### A table of band gap, ionisation energy and electron affinity for films that contain selenium

Here we present band gap, ionisation energy and electron affinity for 8 films that contain selenium, all calculated with HISS+SOC in the unnamed plane-wave code. The crystal structures were relaxed beforehand with HSE06.

| crystal | crystal structure | film | band gap (eV) | ionisation energy (eV) | electron affinity (eV) |
|---|---|---|---|---|---|
| Ag2SnSeS2(100) | Cmc2_1 | 6.1 Å | 3.08 | 6.79 | 3.70 |
| ScInSe2(11-20) | R3m | 9.6 Å | 1.51 | 5.15 | 3.64 |
| Mg2ZnSe2S(100) | Cmc2_1 | 12.3 Å | 4.01 | 7.01 | 3.00 |
| GaCdSbSe(11-20) | R3m | 15.1 Å | 1.62 | 5.40 | 3.78 |
| Bi2SeO6(110) | Ccce | 10.7 Å | 4.20 | 7.99 | 3.79 |
| SrAgBiSe3(010) | P2_1/m | 8.4 Å | 1.82 | 5.87 | 4.05 |
| Ag2SnTe2Se(010) | Cmc2_1 | 13.4 Å | 1.09 | 5.43 | 4.34 |
| Zn4CdTeSe4(11-20) | R3m | 8.2 Å | 2.65 | 6.14 | 3.49 |

Crystals with a larger band gap tend to have a higher ionisation energy as well. Compare ScInSe2(11-20) and Ag2SnTe2Se(010): the band gap is larger for ScInSe2(11-20) (1.51 eV against 1.09 eV), while the ionisation energy of ScInSe2(11-20) is lower (5.15 eV against 5.43 eV). The ionisation energy is highest for Bi2SeO6(110) (7.99 eV) and lowest for ScInSe2(11-20) (5.15 eV).